The table below lists the density and volume per atom of 13 crystals of three elements, calculated at the SevenNet-l3i5 level with SevenNet.

```
crystal,density (g/cm³),volume per atom (Å³)
NdTaO4 (P2/c),7.955,13.5
Rh3Sn2S2 (R-3m),7.946,18.2
TiNb4N5 (I4/mmm),7.482,10.9
YIn2N3 (Immm),7.307,13.7
Zr2CO (P4/mmm),6.992,12.5
ScFeCo (Imma),6.465,13.7
GaInSb2 (R3m),5.333,33.3
GeFe2O4 (spinel),5.311,11.1
NbBO4 (I4_1/amd),5.030,9.2
Y3ScO6 (R3),4.800,14.1
Al3InN4 (P3m1),4.395,11.9
Sr3Si2As4 (C2/c),4.138,27.6
Al5InAs6 (Pmm2),3.937,24.6
```

At the top of the range for volume per atom is GaInSb2, with 33.3 Å³. At the bottom is NbBO4, with 9.2 Å³. In this table there is no clear relationship between volume per atom and density.

Mean atomic mass in u, divided by volume per atom in Å³ and multiplied by 1.6605, gives the density in g/cm³. Averaged over the 5 crystals that contain oxygen, the volume per atom is 12.1 Å³. For the others the mean is 19.2 Å³.